Listed here are 11 cadmium-doped crystals with their distance to the site's neighbours, maximum gap near the Fermi level and substitution energy, calculated at the PBEsol level using the unnamed code.

```json
[
  {"crystal": "Lu3GaO6", "crystal structure": "R-3", "defect": "Cd-doped, cell of 40 atoms", "mean distance to neighbours (Å)": 2.19, "max. gap near the Fermi level (eV)": 3.3, "substitution energy (eV)": 4.271},
  {"crystal": "NbInO4", "crystal structure": "P2/c", "defect": "Cd-doped, cell of 24 atoms", "mean distance to neighbours (Å)": 2.24, "max. gap near the Fermi level (eV)": 3.2, "substitution energy (eV)": 3.062},
  {"crystal": "TiZnO3", "crystal structure": "R3c", "defect": "Cd-doped, cell of 40 atoms", "mean distance to neighbours (Å)": 2.28, "max. gap near the Fermi level (eV)": 2.9, "substitution energy (eV)": 0.905},
  {"crystal": "Mg3Zn2O5", "crystal structure": "I4/mmm", "defect": "Cd-doped, cell of 50 atoms", "mean distance to neighbours (Å)": 2.25, "max. gap near the Fermi level (eV)": 2.0, "substitution energy (eV)": 3.994},
  {"crystal": "Ba3In2O5F2", "crystal structure": "I4/mmm", "defect": "Cd-doped, cell of 24 atoms", "mean distance to neighbours (Å)": 2.14, "max. gap near the Fermi level (eV)": 1.5, "substitution energy (eV)": 2.603},
  {"crystal": "AlGa2In3P6", "crystal structure": "C2", "defect": "Cd-doped, cell of 36 atoms", "mean distance to neighbours (Å)": 2.51, "max. gap near the Fermi level (eV)": 1.1, "substitution energy (eV)": 1.006},
  {"crystal": "Cu2AgPS4", "crystal structure": "I-42m", "defect": "Cd-doped, cell of 32 atoms", "mean distance to neighbours (Å)": 2.50, "max. gap near the Fermi level (eV)": 0.9, "substitution energy (eV)": 1.008},
  {"crystal": "AlIn5AsP5", "crystal structure": "P3m1", "defect": "Cd-doped, cell of 48 atoms", "mean distance to neighbours (Å)": 2.56, "max. gap near the Fermi level (eV)": 0.6, "substitution energy (eV)": 1.364},
  {"crystal": "ZnCu2SiSe4", "crystal structure": "Pmn2_1", "defect": "Cd-doped, cell of 32 atoms", "mean distance to neighbours (Å)": 2.62, "max. gap near the Fermi level (eV)": 0.5, "substitution energy (eV)": 0.207},
  {"crystal": "ZnCu2GeS4", "crystal structure": "I-42m", "defect": "Cd-doped, cell of 40 atoms", "mean distance to neighbours (Å)": 2.50, "max. gap near the Fermi level (eV)": 0.4, "substitution energy (eV)": 0.402},
  {"crystal": "Al2Ga2SbAs3", "crystal structure": "Amm2", "defect": "Cd-doped, cell of 48 atoms", "mean distance to neighbours (Å)": 2.62, "max. gap near the Fermi level (eV)": 0.3, "substitution energy (eV)": 0.897}
]
```

Where one crystal has a larger maximum gap near the Fermi level than another, its distance to the site's neighbours is in most cases smaller. Compared with Cd-doped Ba3In2O5F2, Cd-doped NbInO4 has a larger maximum gap near the Fermi level, 3.2 eV against 1.5 eV. Its distance to the site's neighbours, however, is larger: 2.24 Å for Cd-doped NbInO4 and 2.14 Å for Cd-doped Ba3In2O5F2. Of the crystals in the table, Cd-doped Lu3GaO6 has the largest maximum gap near the Fermi level (3.3 eV) and Cd-doped Al2Ga2SbAs3 the smallest (0.3 eV). Taking the 5 crystals that contain oxygen as a group, I obtain a mean maximum gap near the Fermi level of 2.6 eV, against 0.6 eV for all other entries.

Each defect is neutral, and its energy is stated for atoms exchanged with the pure elements.